The following table lists 13 crystals that contain niobium together with their bulk modulus, shear modulus, elastic constant C13 and elastic constant C33, values that were obtained from PBEsol calculations carried out in VASP.

| crystal | structure | bulk modulus (GPa) | shear modulus (GPa) | C13 (GPa) | C33 (GPa) |
|---|---|---|---|---|---|
| RbNbO3 | P4mm | 59.3 | 30.8 | 48.13 | 35 |
| LiNbO3 | R-3 | 88.7 | 39.9 | 20.90 | 125 |
| NbGaO4 | I-4m2 | 179.5 | 48.3 | 142.51 | 186 |
| NbBiO4 | I4_1/amd | 122.2 | 33.9 | 86.38 | 240 |
| NbAl2Ir | P4/mmm | 192.9 | 75.7 | 143.44 | 259 |
| NbGaC2 | P6_3mc | 158.4 | 58.3 | 91.13 | 273 |
| TiNbAlC | P-6m2 | 169.0 | 120.7 | 95.51 | 290 |
| HfNbO4 | P-4m2 | 212.0 | 70.7 | 80.59 | 328 |
| NbWSi | P-62m | 246.3 | 124.2 | 179.28 | 345 |
| TaNbMoP3 | R3 | 216.0 | 132.7 | 171.10 | 438 |
| Ta3NbN2 | P3m1 | 276.7 | 128.1 | 219.96 | 452 |
| Nb3CN2 | I4/mmm | 321.6 | 173.5 | 118.69 | 706 |
| Nb2Mo3N5 | P-6m2 | 360.7 | 200.2 | 214.49 | 767 |

On the whole, crystals with a higher elastic constant C33 also tend to have a higher bulk modulus, although the tendency is not without exceptions. An exception can be seen in NbGaC2 compared with NbGaO4, since NbGaC2 has a higher elastic constant C33 (273 GPa as opposed to 186 GPa) but a lower bulk modulus (158.4 GPa as opposed to 179.5 GPa). Averaging the bulk modulus separately gives 319.7 GPa for the 3 crystals that contain nitrogen and 164.4 GPa for the rest of the table.